Crystals of space group P3m1 that contain arsenic: minimum direct gap, formation energy and lattice parameter a

For 7 crystals of space group P3m1 that contain arsenic I calculated the minimum direct gap, formation energy and lattice parameter a with HSE06, using the unnamed code, and collected the results below. Mean atomic mass is listed for reference. It follows from the formula.

```
crystal      minimum direct gap (eV)  formation energy (eV/atom)   a (Å)  mean atomic mass (u)
Ga6SbAs4P                      0.390                      -0.397  4.0343                  72.6
Al2GaSbAs2                     0.651                      -0.431  4.1335                  65.9
GaB2SbAs2                      1.002                       0.052  3.6900                  60.5
In4AsP3                        1.050                      -0.332  4.2021                  78.4
AlIn5As3P3                     1.087                      -0.379  4.1946                  76.6
Al6SbAs4P                      1.288                      -0.552  4.0398                  51.2
Al2Ga4As3P3                    1.819                      -0.530  3.9307                  54.2
```

Mean atomic mass and lattice parameter a tend to move together here. The crystals with a higher mean atomic mass mostly show a larger lattice parameter a. This does not hold for GaB2SbAs2 and Al6SbAs4P, though: the mean atomic mass of GaB2SbAs2 is higher (60.5 u compared with 51.2 u), yet its lattice parameter a is smaller than that of Al6SbAs4P (3.6900 Å compared with 4.0398 Å). Whether all of these crystals can be made is not something these calculations show. A few exist only on paper.